### Computed shear modulus and longitudinal speed of sound of crystals of space group I-4

Listed here are 11 crystals of space group I-4 together with their shear modulus and longitudinal speed of sound. The calculations used PET-OMAD-S as implemented in UPET.

| crystal | shear modulus (GPa) | longitudinal speed of sound (km/s) |
|---|---|---|
| Ga2HgSe4 | 19 | 3.14 |
| AlPS4 | 16 | 4.37 |
| ZrCuAgHgS4 | 14 | 3.95 |
| Si9C | 65 | 8.74 |
| SrW2PbO8 | 26 | 3.76 |
| Ga2HgTe4 | 17 | 2.84 |
| GaPO4 | 22 | 4.23 |
| ZnBeGeSnP4 | 46 | 5.81 |
| GaInHgTe4 | 15 | 2.73 |
| Ga2HgS4 | 22 | 3.70 |
| Si5SnN8 | 109 | 9.45 |

The longitudinal speed of sound is highest for Si5SnN8 and lowest for GaInHgTe4, at 9.45 km/s and 2.73 km/s respectively. As a rule, the entries with a higher shear modulus are also those with a higher longitudinal speed of sound.

Ga2HgS4 and AlPS4 go against this: Ga2HgS4 has the higher shear modulus of the two (22 GPa against 16 GPa), yet its longitudinal speed of sound is lower, 3.70 km/s against 4.37 km/s. Along the series Ga2HgS4 3.70 km/s, Ga2HgSe4 3.14 km/s, Ga2HgTe4 2.84 km/s, where one element moves down its group, the longitudinal speed of sound falls at each step. Split by whether they contain mercury, the crystals differ in mean longitudinal speed of sound: 3.27 km/s for those 5, 6.06 km/s for the others.